Calculated Young's modulus, formation energy, longitudinal speed of sound and Debye temperature of crystals of space group P31m

This table brings together the Young's modulus, formation energy, longitudinal speed of sound and Debye temperature of 15 crystals of space group P31m. The numbers come from calculations with PET-OMAD-S in UPET.

| crystal | Young's modulus (GPa) | formation energy (eV/atom) | longitudinal speed of sound (km/s) | elastic Debye temperature (K) |
|---|---|---|---|---|
| CdHg5Te6 | 29.2 | −0.17 | 2.642 | 123 |
| Ca6Bi3Br2Cl | 18.7 | −1.34 | 2.914 | 131 |
| Cd3Hg3TeSe2S3 | 37.9 | −0.34 | 3.263 | 160 |
| LiAl3Ag2Te6 | 36.6 | −0.33 | 3.405 | 174 |
| Sr3Zn6Sb5As | 43.3 | −0.50 | 3.470 | 189 |
| Zn6Te5S | 62.5 | −0.45 | 3.887 | 232 |
| Al2Ga3InSb6 | 63.4 | −0.10 | 3.970 | 234 |
| Zn6Te2SeS3 | 72.2 | −0.60 | 4.412 | 276 |
| Al3Ga3As5N | 106.1 | −0.43 | 5.346 | 364 |
| Hf3TiSi2C6 | 152.8 | −0.15 | 5.643 | 389 |
| Ti3Ta3Si2B | 264.3 | −0.65 | 5.772 | 451 |
| Al2GaIn3N6 | 180.1 | −0.51 | 6.514 | 485 |
| Al6AsP2N3 | 121.4 | −0.64 | 7.494 | 519 |
| TaNbCN | 409.3 | −0.85 | 6.649 | 563 |
| Y2Sc3Al3InN9 | 312.7 | −1.44 | 8.324 | 723 |

The longitudinal speed of sound spans from 2.642 km/s for CdHg5Te6 up to 8.324 km/s for Y2Sc3Al3InN9. As a rule, though not without exceptions, a crystal with a higher Debye temperature in this table also has a higher longitudinal speed of sound. Not every crystal fits, though. TaNbCN has a Debye temperature of 563 K against 519 K for Al6AsP2N3, but its longitudinal speed of sound, at 6.649 km/s, is lower than the 7.494 km/s of Al6AsP2N3. The mean longitudinal speed of sound is 6.865 km/s among the 5 crystals that contain nitrogen and 3.938 km/s among the rest.